This entry collects the electron affinity and band gap of 12 films that contain antimony. The values are results of PBEsol calculations performed with GPAW 26.7.0. These calculations start from structures that had been relaxed with r2SCAN.

```
crystal,crystal structure,film,electron affinity (eV),band gap (eV)
In2SbAs(11-20),R3m,4.5 Å,3.543,1.35
Ga4Sb3As(010),Cm,4.3 Å,3.675,1.15
Ga3InSb2As2(11-20),P3m1,8.6 Å,3.739,1.09
GaIn2SbAs2(010),Cm,8.6 Å,3.748,0.95
InSb(110),zinc blende,11.7 Å,3.873,0.58
ZnSnSb2(110),I-42d,4.4 Å,4.170,0.56
Al2SbP(11-20),R3m,8.3 Å,4.239,0.93
GaInSbP(11-20),P3m1,6.3 Å,4.543,0.32
Ga2In2SbAs3(010),Cm,6.3 Å,4.564,0.30
PtSbAs(001),P2_13,6.2 Å,4.610,0.30
AlGa2Sb2As(11-20),P3m1,6.4 Å,4.628,0.19
Al2GaSb2As(010),Imm2,6.4 Å,4.693,0.17
```

As a rule, the electron affinity and the band gap move in opposite directions in this table, although individual crystals may depart from this. An exception is found in Al2SbP(11-20) and InSb(110). The electron affinity of Al2SbP(11-20) is larger (4.239 eV against 3.873 eV), but its band gap, at 0.93 eV, is larger than that of InSb(110), at 0.58 eV. The values of band gap lie between 0.17 eV, found for Al2GaSb2As(010), and 1.35 eV, found for In2SbAs(11-20).